Crystals that contain nitrogen: elastic constant C44 and maximum zone-centre phonon frequency without LO shift

Below are 11 crystals that contain nitrogen with their elastic constant C44 and maximum zone-centre phonon frequency without LO shift. All values come from PET-OMAD-S calculations run in UPET 0.3.1. Not every crystal listed here is known to be possible to make, and some exist only as calculations.

```
crystal      structure  C44 (GPa)  max. phonon at Γ, no LO shift (cm⁻¹)
ZrMo3N4          P-3m1     262.83                                963.57
TaNbVN3           P3m1     196.59                                628.46
Ti2VCN2           P3m1     191.89                                670.89
HfW2N3           P-3m1     182.08                                627.45
TiW3C2N2          P3m1     179.01                                721.93
TiN          rock salt     131.95                                533.09
Y2ScGaN4           R3m      77.56                                623.97
HfGeN2          P4/mmm      57.38                                481.03
GaInAs2N4         P3m1      34.20                                578.00
Ga2In4As3N3       P3m1      23.09                                573.97
InAg2IN2         I-4m2      15.14                                473.75
```

The elastic constant C44 mostly follows the maximum zone-centre phonon frequency without LO shift. A crystal whose maximum zone-centre phonon frequency without LO shift is higher usually also has a higher elastic constant C44. The tendency does not hold for TiW3C2N2 and TaNbVN3. With a maximum zone-centre phonon frequency without LO shift of 721.93 cm⁻¹ against 628.46 cm⁻¹, TiW3C2N2 still has an elastic constant C44 of 179.01 GPa, which is lower than the 196.59 GPa of TaNbVN3. A further case is GaInAs2N4 against TiN: maximum zone-centre phonon frequency without LO shift of 578.00 cm⁻¹ for GaInAs2N4 and 533.09 cm⁻¹ for TiN, so GaInAs2N4 has the higher maximum zone-centre phonon frequency without LO shift, whereas the elastic constant C44 of GaInAs2N4 is lower (34.20 GPa against 131.95 GPa).